### Calculated net spin moment per atom, density of states near the Fermi level and work function for films that contain manganese

Here are calculated values for 10 films that contain manganese, covering net spin moment per atom, density of states near the Fermi level and work function, obtained with PBEsol using GPAW. The geometries used here come from an earlier relaxation with PBE.

| crystal | crystal structure | film | net moment per atom (μB) | DOS within 0.2 eV of the Fermi level (states/eV per atom) | work function (eV) |
|---|---|---|---|---|---|
| Mn2RuSi(110) | F-43m | 4.1 Å | 2.03 | 0.79 | 4.40 |
| NbMnAs2(10-10) | – | 9 Å, As at the surface | 0.85 | 0.76 | 4.83 |
| Nb3Mn3As4P2(10-10) | – | 9 Å, P at the surface | 0.83 | 0.75 | 4.79 |
| MnSb(10-10) | NiAs type | 14.2 Å | 1.65 | 0.58 | 4.61 |
| MnO(110) | – | 9 Å, Mn at the surface | 2.35 | 0.58 | 3.56 |
| Mn2CdO3(110) | – | 9 Å, Cd at the surface | 1.42 | 0.56 | 4.48 |
| Mn2NiAu(110) | P4/mmm | 8.3 Å | 2.14 | 0.53 | 4.57 |
| Mn3Bi2P(10-10) | – | 11 Å, P at the surface | 1.79 | 0.51 | 4.65 |
| MnBi(10-10) | NiAs type | 3.7 Å | 1.82 | 0.50 | 4.12 |
| Mn3Bi2As(10-10) | – | 11 Å, As at the surface | 1.80 | 0.48 | 4.61 |

The density of states near the Fermi level spans from 0.48 states/eV per atom for Mn3Bi2As(10-10) up to 0.79 states/eV per atom for Mn2RuSi(110). The net spin moment per atom does not follow the density of states near the Fermi level in any clear way in this set. Taking only the 3 crystals that contain bismuth, the average density of states near the Fermi level is 0.50 states/eV per atom, compared with 0.65 states/eV per atom for those that do not.